Point defects in crystals that contain strontium: calculated defect formation energy, maximum shift of a host atom and outward shift of the neighbours

The following table gathers calculated values of the defect formation energy, maximum shift of a host atom and outward shift of the neighbours for 9 point defects in crystals that contain strontium. All of them come from PBEsol calculations carried out in VASP.

```
crystal	crystal structure	defect	defect formation energy (eV)	max. shift of a host atom (Å)	mean outward shift of neighbours (Å)
BaSrNiAsO6	F-43m	Ba vacancy, cell of 39 atoms	8.716	0.1	0.0
SrYPb6	Fm-3m	Sr vacancy, cell of 31 atoms	1.911	0.1	-0.1
Sr3GaN3	P6_3/m	N vacancy, cell of 27 atoms	1.662	0.2	-0.1
BaSr2Ti3O9	P4/mmm	O vacancy (site 1 of 4), cell of 29 atoms	5.466	0.3	0.1
BaSr4O5	Immm	O vacancy (site 1 of 3), cell of 29 atoms	6.402	0.1	0.1
SrZn2Sb2	P-3m1	Sr vacancy, cell of 29 atoms	3.296	0.1	-0.1
Sr2ZrTiO6	I4/m	Sr vacancy, cell of 29 atoms	8.915	0.3	0.1
SrCu2Sb2	P4/nmm	Sb vacancy (5-fold site), cell of 29 atoms	2.690	0.5	-0.4
BaSrSi4	P2/m	Ba vacancy, cell of 23 atoms	2.812	0.1	-0.1
```

The defect formation energy is highest for the Sr vacancy in Sr2ZrTiO6 (8.915 eV) and lowest for the N vacancy in Sr3GaN3 (1.662 eV). On the whole, the outward shift of the neighbours is larger in crystals whose defect formation energy is higher, although not in every case. Compare the Ba vacancy in BaSrNiAsO6 with the O vacancy in BaSr2Ti3O9. Although the Ba vacancy in BaSrNiAsO6 has the higher defect formation energy (8.716 eV versus 5.466 eV), its outward shift of the neighbours of 0.0 Å is smaller than that of the O vacancy in BaSr2Ti3O9, which is 0.1 Å. A further exception involves the Sb vacancy in SrCu2Sb2 and the N vacancy in Sr3GaN3: the Sb vacancy in SrCu2Sb2 has the higher defect formation energy (2.690 eV against 1.662 eV), yet its outward shift of the neighbours is smaller than that of the N vacancy in Sr3GaN3 (−0.4 Å against −0.1 Å). A useful split is between the 4 crystals that contain oxygen and the others. The mean defect formation energy is 7.375 eV for the former and 2.474 eV for the latter. The energies listed are for neutral defects, where atoms are exchanged with the pure elements.